This table gathers calculated values of density of states near the Fermi level and maximum atomic spin moment for 16 point defects in crystals that contain iron. The calculations used r2SCAN and were run in VASP 6.6.1. The geometries used here come from earlier relaxations with PBEsol.

```
crystal      crystal structure                               defect  DOS within 0.4 eV of the Fermi level (states/eV per atom)  max. spin moment of an atom (μB)
FeCu2GeS4                I-42m           Ga-doped, cell of 32 atoms                                                       0.19                               3.3
FeB                       Cmcm                               25% Cr                                                       0.44                               2.0
LiFeP                   P4/nmm  Fe-on-Li antisite, cell of 24 atoms                                                       0.48                               3.1
Fe6Ge2B                  P-62m  Fe-on-Ge antisite, cell of 27 atoms                                                       0.50                               2.8
LiFeAs                  P4/nmm                               25% Ga                                                       0.59                               2.2
Fe5Co4Ni                P4/mmm                               20% Cu                                                       0.59                               3.0
Fe5CoNi2Pt2               Pmm2                               20% Cu                                                       0.62                               3.2
Fe3Co2Ni7                 Pmmm                             14.3% Au                                                       0.62                               3.1
ZrFe2              cubic Laves           Pt-doped, cell of 24 atoms                                                       0.65                               2.3
FeCoNi                    I4mm                               20% Zn                                                       0.71                               2.8
ZrFe4P2               P4_2/mnm            O-doped, cell of 28 atoms                                                       0.72                               2.3
FeNi2                   I4/mmm                               20% Co                                                       0.73                               2.9
SrFe2As2                I4/mmm         As vacancy, cell of 24 atoms                                                       0.74                               2.6
FePd3               Cu3Au type           Ni-doped, cell of 32 atoms                                                       0.79                               3.5
Fe2W                  P6_3/mmc                               25% Hf                                                       0.92                               2.4
Fe                         hcp           Cu-doped, cell of 36 atoms                                                       0.98                               2.6
```

In this table, the maximum atomic spin moment and the density of states near the Fermi level show no clear relation. Among these crystals, Cu-doped Fe has the highest density of states near the Fermi level (0.98 states/eV per atom) and Ga-doped FeCu2GeS4 the lowest (0.19 states/eV per atom).